Computed density, formation energy and lattice parameter c of crystals of the NiAs type

For 13 crystals of the NiAs type, the density, formation energy and lattice parameter c given below were computed with SevenNet at the SevenNet-l3i5 level.

\begin{tabular}{lrrr}
\hline
crystal & density (g/cm³) & formation energy (eV/atom) & c (Å) \\
\hline
SiC & 3.9 & 0.61 & 4.806 \\
CuBi & 10.4 & 0.11 & 5.115 \\
CrSb & 7.0 & 0.05 & 5.832 \\
NiCu & 9.0 & 0.02 & 8.268 \\
FeTe & 8.2 & 0.00 & 5.053 \\
MoC & 8.6 & -0.01 & 5.645 \\
LiBi & 8.0 & -0.18 & 5.213 \\
ZnAu & 11.3 & -0.19 & 5.602 \\
PtTe & 12.0 & -0.23 & 5.674 \\
NiS & 5.7 & -0.28 & 5.202 \\
CoAs & 8.0 & -0.30 & 5.035 \\
PdSi & 7.0 & -0.42 & 5.624 \\
HfN & 13.7 & -1.76 & 5.439 \\
\hline
\end{tabular}

Of all entries, SiC shows the highest formation energy, 0.61 eV/atom, whereas the formation energy of HfN, -1.76 eV/atom, is the lowest. No consistent trend connects the density with the formation energy in the present data.